# Minimum direct gaps of crystals of space group P3_221

The following table contains minimum direct gaps for 8 crystals of space group P3_221. The values were calculated with CP2K at the PBE+D3(BJ) level. Unlike the other values, the mean atomic mass follows from the chemical formula.

```
crystal	mean atomic mass (u)	minimum direct gap (eV)
Se	78.97	0.49
CdSe	95.69	0.66
HgSe	139.78	0.70
GeSe2	76.86	1.06
GeS2	45.58	1.83
AlSbO4	35.46	2.48
AlAsO4	27.65	3.90
AlPO4	20.33	5.88
```

- Crystals with a higher mean atomic mass tend to have a smaller minimum direct gap.
- This tendency is not followed by HgSe and Se. Although HgSe has the higher mean atomic mass (139.78 u against 78.97 u), its minimum direct gap is larger (0.70 eV against 0.49 eV).
- When one element is replaced by its heavier group homologues, as in AlPO4 5.88 eV, AlAsO4 3.90 eV, AlSbO4 2.48 eV, the minimum direct gap is found to decrease at each step.